## Computed density and volume per atom for crystals of space group I-4m2

The following table gives calculated density and volume per atom for 9 crystals of space group I-4m2. The calculations used PET-OMAD-S and were carried out in UPET. The mean atomic mass follows from the formula, so it does not depend on the method used.

| crystal | density (g/cm³) | volume per atom (Å³) | mean atomic mass (u) |
|---|---|---|---|
| In2GeS4 | 4.84 | 21.085 | 61.50 |
| Al2GaP2N | 3.38 | 16.329 | 33.27 |
| TiWO4 | 7.49 | 10.930 | 49.28 |
| Zn2HgTe2Se | 6.57 | 28.055 | 110.92 |
| Cd3Te2Se | 5.79 | 32.117 | 111.90 |
| GaIn2Bi2P | 6.62 | 31.277 | 124.72 |
| Si5Ge4C | 3.97 | 18.547 | 44.30 |
| AlIn6P7 | 4.49 | 24.615 | 66.62 |
| ZnNiPCl | 4.90 | 16.130 | 47.62 |

In most rows, a higher mean atomic mass is paired with a larger volume per atom. Treat this as a tendency, not a rule. TiWO4 and Al2GaP2N go against this tendency. The mean atomic mass of TiWO4 (49.28 u) is higher than that of Al2GaP2N (33.27 u), yet its volume per atom (10.930 Å³) is smaller than the volume per atom of Al2GaP2N (16.329 Å³).